The data cover 7 films that contain selenium. Their mean nearest-neighbour distance and band gap were computed in VASP at the rev-vdW-DF2 level.

| crystal | crystal structure | film | mean nearest-neighbour distance (Å) | band gap (eV) |
|---|---|---|---|---|
| CdPb2Se3(110) | – | 13 Å, Cd at the surface | 2.820 | 0.19 |
| Sn2SeS(001) | – | 12 Å, S at the surface | 2.666 | 0.73 |
| Sn2TeSe(001) | – | 12 Å, Te at the surface | 2.919 | 0.00 |
| SnSe(110) | rock salt | 10.5 Å | 2.892 | 0.00 |
| GePb2Se3(110) | – | 13 Å, Ge at the surface | 2.824 | 0.50 |
| SnPb2Se3(110) | – | 13 Å, Sn at the surface | 2.881 | 0.73 |
| PbSe(110) | – | 13 Å, Pb at the surface | 2.909 | 0.83 |

For the 4 crystals that contain lead, the band gap averages 0.56 eV. For all others it averages 0.24 eV. The band gap and the mean nearest-neighbour distance show no clear relation in this table.